## The lattice parameter a and density of crystals of space group F-43m that contain oxygen

For 6 crystals of space group F-43m that contain oxygen, the table gives the lattice parameter a and density. The values come from calculations with PET-OMat-S, carried out in UPET 0.3.1. The formula alone fixes the mean atomic mass listed in the table.

| crystal | a (Å) | density (g/cm³) | mean atomic mass (u) |
|---|---|---|---|
| BaNbCrPbO6 | 8.113 | 7.281 | 58.5 |
| SrNbCrPbO6 | 8.029 | 6.876 | 53.6 |
| CaNbCrPbO6 | 7.979 | 6.383 | 48.8 |
| SrCaFePbO6 | 8.132 | 6.013 | 48.7 |
| Zn4SiSnO8 | 8.534 | 5.731 | 38.3 |
| NaLiZr4O8 | 9.180 | 4.488 | 37.3 |

- Among these crystals, NaLiZr4O8 reaches the largest lattice parameter a. The crystal with the smallest lattice parameter a is CaNbCrPbO6.
- The density mostly falls as the lattice parameter a rises.
- Compare BaNbCrPbO6 with CaNbCrPbO6. The lattice parameter a is 8.113 Å for BaNbCrPbO6 and 7.979 Å for CaNbCrPbO6. The density, however, is 7.281 g/cm³ for BaNbCrPbO6 and 6.383 g/cm³ for CaNbCrPbO6, so it is higher for BaNbCrPbO6.